# Results for crystals that contain germanium: density and volume per atom

Using GPAW 26.7.0 at the PBEsol+D3(BJ) level, we obtain the density and volume per atom of 9 crystals that contain germanium, listed in the table. We compute the mean atomic mass from the formula rather than from the simulations.

```
crystal    structure  density (g/cm³)  volume per atom (Å³)  mean atomic mass (u)
Ni3Ge     Cu3Au type             9.60                 10.75                    62
Fe3Ge          Fm-3m             9.04                 11.03                    60
Fe2Ge         P6/mmm             8.89                 11.48                    61
Cu3Ge          P-6m2             8.86                 12.34                    66
Fe3Ge     Cu3Au type             8.78                 11.35                    60
FeGe2         I4/mcm             8.30                 13.41                    67
GeI2       CdI2 type             5.59                 32.32                   109
MgAl2Ge2       P-3m1             3.93                 18.87                    45
Mg5Ge          F-43m             2.38                 22.53                    32
```

GeI2 gives the largest volume per atom, 32.32 Å³. At the other end, Ni3Ge gives 10.75 Å³. Sorting by density, we find that the volume per atom mostly falls as the density rises. A comparison of Fe2Ge and Fe3Ge (Cu3Au type) runs against this tendency. Fe2Ge has the higher density of the two (8.89 g/cm³ against 8.78 g/cm³), while its volume per atom (11.48 Å³) is larger than that of Fe3Ge (Cu3Au type) (11.35 Å³). Averaging over the 4 crystals that contain iron, we obtain a volume per atom of 11.82 Å³. The remaining crystals average 19.36 Å³.